## Computed net spin moments per atom of crystals of space group I4_1/amd

Calculations with PBEsol, performed in VASP 6.6.1, yield the net spin moments per atom of the 14 crystals of space group I4_1/amd listed below. The column of mean atomic masses does not derive from the calculations. It follows from the composition given by the formula.

```
crystal,mean atomic mass (u),net moment per atom (μB)
MgV2O4,27,0.000
NaCr2O4,27,0.000
Cu2SiO4,31,0.269
MnB,33,0.731
ZnCr2O4,33,0.000
Na2NiCl4,35,0.286
ZnCuO2,40,0.137
CdNi2O4,42,0.282
EuVO4,44,1.000
LiGdO2,49,1.750
DyNbO4,53,0.833
EuVS4,55,1.003
Co3Ni2Pt,82,1.127
EuVSe4,86,1.019
```

Averaged over the 3 crystals that contain europium, the net spin moment per atom is 1.007 μB, compared with 0.492 μB for the others. Crystals with a higher mean atomic mass tend to have a larger net spin moment per atom as well. An exception is ZnCuO2 compared with MnB. Although ZnCuO2 has the higher mean atomic mass, 40 u against 33 u, its net spin moment per atom of 0.137 μB is smaller than the 0.731 μB of MnB.